## Calculated mean nearest-neighbour distance and surface energy of films with (11-20) faces

This table gives the mean nearest-neighbour distance and surface energy of 13 films with (11-20) faces. The figures were calculated, using PET-OMAD-S+D3(BJ) within UPET.

| crystal | crystal structure | film | mean nearest-neighbour distance (Å) | surface energy (J/m²) |
|---|---|---|---|---|
| Cd2TeSe(11-20) | P3m1 | 8.8 Å | 2.6261 | 0.4 |
| ZnTe(11-20) | wurtzite | 4.3 Å | 2.5608 | 0.5 |
| ZnCdSe2(11-20) | R3m | 6.1 Å | 2.4387 | 0.6 |
| ZnBeCdSe3(11-20) | P3m1 | 5.9 Å | 2.3160 | 0.6 |
| Zn2SeS(11-20) | P3m1 | 7.8 Å | 2.2930 | 0.6 |
| In2S3(11-20) | R-3 | 9.7 Å | 2.4635 | 0.7 |
| AlGa2As2P(11-20) | P3m1 | 4.0 Å | 2.3527 | 0.9 |
| GaAlAs2(11-20) | R3m | 10.1 Å | 2.4230 | 1.0 |
| AlB2P3(11-20) | P3m1 | 3.4 Å | 1.9274 | 1.2 |
| AlGeP(11-20) | P3m1 | 5.9 Å | 2.3590 | 1.3 |
| Al4C3(11-20) | R-3m | 6.7 Å | 1.9432 | 2.4 |
| GaAlN2(11-20) | P3m1 | 7.9 Å | 1.8565 | 2.5 |
| YScInN3(11-20) | P3m1 | 5.0 Å | 2.1592 | 2.8 |

The largest mean nearest-neighbour distance in the table belongs to Cd2TeSe(11-20), at 2.6261 Å, and the smallest to GaAlN2(11-20), at 1.8565 Å. The surface energy and the mean nearest-neighbour distance tend to move in opposite directions: a higher surface energy mostly goes with a smaller mean nearest-neighbour distance. The trend does not hold for GaAlAs2(11-20) and Zn2SeS(11-20). Although the surface energy of GaAlAs2(11-20) is higher (1.0 J/m² against 0.6 J/m²), its mean nearest-neighbour distance of 2.4230 Å is larger than the 2.2930 Å of Zn2SeS(11-20).